**Computed lattice parameter a and shear modulus of crystals of space group P-3m1**

The table lists 12 crystals of space group P-3m1. For each, the lattice parameter a and shear modulus come from r2SCAN+D3(BJ) calculations run in the unnamed code.

| crystal | a (Å) | shear modulus (GPa) |
|---|---|---|
| Y2O3 | 3.648 | 55 |
| AlInCu2O4 | 3.051 | 52 |
| ScGaAu2O4 | 3.100 | 50 |
| GaInCu2O4 | 3.118 | 47 |
| ScInCu2O4 | 3.245 | 44 |
| LuInCu2O4 | 3.355 | 38 |
| NbTeSe | 3.579 | 25 |
| ScGaAu2S4 | 3.656 | 22 |
| PdTeSe | 3.912 | 21 |
| ZrTeSe | 3.881 | 21 |
| ScGaAu2Se4 | 3.840 | 15 |
| YI | 3.932 | 8 |

On the whole, the lattice parameter a is smaller where the shear modulus is higher. Y2O3 and GaInCu2O4 go against this. The shear modulus of Y2O3 is higher (55 GPa against 47 GPa), but its lattice parameter a is larger (3.648 Å against 3.118 Å). The shear modulus decreases step by step along ScGaAu2O4 50 GPa, ScGaAu2S4 22 GPa, ScGaAu2Se4 15 GPa, where only one element moves down a group.